Computed band gaps for a set of crystals that contain zinc

We report the band gaps of 9 crystals that contain zinc, calculated at the AM05 level with VASP. The crystal structures had previously been relaxed with r2SCAN. The mean atomic mass is not a calculated quantity but follows directly from the chemical formula.

```
crystal             mean atomic mass (u)  band gap (eV)
TiZn2SnO6 (R3)                     39.33          2.656
InGaZnO4 (R3m)                     44.85          1.264
ZnGeP2 (I-42d)                     49.99          1.170
Zn3CdTe4 (P-43m)                  102.37          0.985
ZnCd5Te4Se2 (P3m1)                107.98          0.278
ZnAg2SiH8 (P3m1)                   26.44          0.000
ZnPbTe2 (R-3m)                    131.94          0.000
ZnAg2SnH8 (P3m1)                   33.99          0.000
ZnCd3Se4 (R-3m)                    89.81          0.000
```

No clear relationship between the band gap and the mean atomic mass emerges from this table.

It should be borne in mind that such calculations cannot show whether every crystal considered here can be made, and some are purely hypothetical.